Calculated volume per atom and maximum atomic spin moment of crystals of space group P4/mmm

For 9 crystals of space group P4/mmm, the volume per atom and maximum atomic spin moment were computed with PBEsol. The program used was Quantum ESPRESSO. The table summarises the results.

```
crystal    volume per atom (Å³)  max. spin moment of an atom (μB)
Mn2ZnAl                    12.7                               2.5
NbZn2Fe                    13.9                               2.5
Sc2V2CoCu                  14.8                               0.7
Fe6CoNi5                   10.8                               2.6
SrCaMn2O6                  10.6                               2.3
ZrTi2PbO6                  11.5                               0.5
MnNi2Sb                    13.7                               3.3
Sr2Ir2O5                   13.4                               0.5
TaCrC2                     10.0                               1.8
```

Among these crystals, the volume per atom is largest for Sc2V2CoCu and smallest for TaCrC2, with values of 14.8 Å³ and 10.0 Å³ respectively. If we compare maximum atomic spin moment and volume per atom, no consistent pattern emerges in this set.